### Elastic constant C13 and transverse speed of sound: values for crystals that contain bismuth

Calculations with r2SCAN in the unnamed plane-wave code supplied the elastic constant C13 and transverse speed of sound shown below for 6 crystals that contain bismuth. The column of mean atomic mass is fixed by the formula of each crystal and is not a computed result.

```
crystal             C13 (GPa)  transverse speed of sound (km/s)  mean atomic mass (u)
Ca2ScBiO6 (R-3)          77.8                              3.60                    43
GaIn2BiO6 (R3)          120.0                              2.73                    60
LiIn2BiS2 (I-4m2)        30.5                              1.75                    85
NaBiSe2 (R-3m)           22.6                              1.99                    97
LiIn2BiSe2 (I-4m2)       26.7                              1.66                   101
AlGaBi2 (P3m1)           19.2                              1.93                   129
```

The elastic constant C13 is highest for GaIn2BiO6 and lowest for AlGaBi2, the two values being 120.0 GPa and 19.2 GPa. The mean atomic mass and the elastic constant C13 broadly move in opposite directions: where the former is higher, the latter is usually lower. One exception is GaIn2BiO6: its mean atomic mass of 60 u is higher than the 43 u of Ca2ScBiO6, but its elastic constant C13, 120.0 GPa, is higher than that of Ca2ScBiO6, 77.8 GPa.